# Band gap and volume per atom of crystals of space group P3m1

The table listed the band gap and volume per atom of 8 crystals of space group P3m1, calculated with PBE in Quantum ESPRESSO 7.5.

| crystal | band gap (eV) | volume per atom (Å³) |
|---|---|---|
| AgRhIr2 | 0.00 | 15.100 |
| BeCdHgTe3 | 0.34 | 31.890 |
| ZrHfTiO6 | 1.92 | 10.489 |
| Si3GeSn2 | 0.00 | 25.932 |
| La2AsN | 0.86 | 29.576 |
| Si5Ge | 0.56 | 20.925 |
| Al2GaP2N | 0.00 | 17.628 |
| Ta2NbCN2 | 0.00 | 11.121 |

No clear relation between the volume per atom and the band gap appeared in this table.

Calculations with PBE usually give slightly larger volumes than measured, and hence slightly lower densities.